Below you'll find 8 crystals of space group P-4m2 with their mean nearest-neighbour distance, elastic constant C44 and elastic constant C11. These are calculated values. The method was r2SCAN+rVV10, run in the unnamed code.

| crystal | mean nearest-neighbour distance (Å) | C44 (GPa) | C11 (GPa) |
|---|---|---|---|
| GaAlN2 | 1.903 | 175.3 | 409.0 |
| GaAlP2 | 2.362 | 69.1 | 173.4 |
| GaCuSe2 | 2.396 | 43.5 | 123.8 |
| SiGe3 | 2.412 | 72.3 | 168.3 |
| GaAlAs2 | 2.449 | 59.0 | 146.6 |
| Ge3Sn | 2.519 | 52.5 | 124.7 |
| Ge3Pb | 2.549 | 38.6 | 101.2 |
| GaAlSb2 | 2.653 | 42.2 | 107.1 |

- Elastic constant C11 and mean nearest-neighbour distance mostly move in opposite directions. Where the elastic constant C11 is higher, the mean nearest-neighbour distance is usually smaller.
- Compare GaAlAs2 with GaCuSe2. GaAlAs2 has the higher elastic constant C11 of the two, 146.6 GPa against 123.8 GPa. Its mean nearest-neighbour distance is still larger, 2.449 Å against 2.396 Å.
- The mean nearest-neighbour distance ranges from 1.903 Å for GaAlN2 to 2.653 Å for GaAlSb2.